For 10 point defects in crystals that contain arsenic, the change in volume per atom and distance to the site's neighbours were obtained from PBE calculations carried out in Quantum ESPRESSO, and the results are compiled below.

| crystal | crystal structure | defect | change in volume (%) | mean distance to neighbours (Å) |
|---|---|---|---|---|
| AlGaSbAs | P3m1 | 25% O | −3.006 | 2.339 |
| AlGa3InAs5 | Imm2 | 20% Si | −0.977 | 2.471 |
| Al5SbAs4 | R3m | P-doped, cell of 30 atoms | −0.832 | 2.430 |
| Nb6AsP5 | C2 | 8.33% Ti | −0.192 | 2.542 |
| Cd2AsCl | P3m1 | 12.5% Cu, −1.2% biaxial strain in the (0001) plane | 0.016 | 2.373 |
| NaScAg2As2 | P-62m | Hf-doped, cell of 36 atoms | 0.030 | 3.217 |
| GaInAsN | R3m | Hg-doped, cell of 28 atoms | 0.216 | 2.455 |
| GaMo6As | Pm-3 | In-doped, cell of 32 atoms | 1.222 | 2.834 |
| Sr2TlAsI2 | P-6m2 | Cd-doped, +0.75% biaxial strain in the (0001) plane, cell of 24 atoms | 1.264 | 3.736 |
| GaIn5As4P2 | Pm | Pb-doped, cell of 24 atoms | 1.889 | 2.758 |

The upper end of the change in volume per atom range is occupied by Pb-doped GaIn5As4P2 (1.889 %) and the lower end by AlGaSbAs with 25% O (−3.006 %). In most cases, the distance to the site's neighbours is larger where the change in volume per atom is larger.

One counterexample is found in Cd2AsCl with 12.5% Cu, whose change in volume per atom is larger than that of AlGa3InAs5 with 20% Si (0.016 % against −0.977 %) while its distance to the site's neighbours is smaller (2.373 Å against 2.471 Å). The 3 crystals that contain aluminium show a mean change in volume per atom of −1.605 %, compared with 0.635 % for the remaining ones.